### Properties of crystals of space group P3m1: elastic constant C12, Drude plasma energy and Young's modulus

This table gives calculated elastic constant C12, Drude plasma energy and Young's modulus for 14 crystals of space group P3m1. The calculations used r2SCAN and were run in the unnamed plane-wave code.

```
crystal	C12 (GPa)	Drude plasma energy (eV)	Young's modulus (GPa)
Pt2RhIr	211	6.8	261.02
CuAgRu	179	6.2	151.98
GaNiCu	119	6.0	122.89
Ag2RhIr	140	5.8	177.79
Al3NiCu	80	5.6	226.38
Al3CuPt	90	5.4	201.58
Al3CoRh	109	5.2	194.99
Zr2HfC2N	121	5.2	447.11
Hf2TaC2N	148	5.1	461.50
Zr2TaC2N	139	5.0	438.02
Ta3WC2	170	4.7	389.55
TaWMoP3	131	4.5	346.96
Hf2NbC2N	139	4.5	461.70
Hf2VCN2	124	4.1	424.62
```

Among these crystals, Pt2RhIr shows the highest Drude plasma energy (6.8 eV), while Hf2VCN2 shows the lowest (4.1 eV). There is a general tendency for the Drude plasma energy to be lower when the Young's modulus is higher. Against this tendency, the Drude plasma energy of Zr2HfC2N is higher than that of TaWMoP3, 5.2 eV as opposed to 4.5 eV, even though Zr2HfC2N has the higher Young's modulus of the two (447.11 GPa as opposed to 346.96 GPa). For the 6 crystals that contain carbon, the mean Drude plasma energy comes to 4.8 eV, whereas the other crystals average 5.7 eV.

Whether every one of these crystals can actually be made is not settled by such calculations. Some are known only on paper.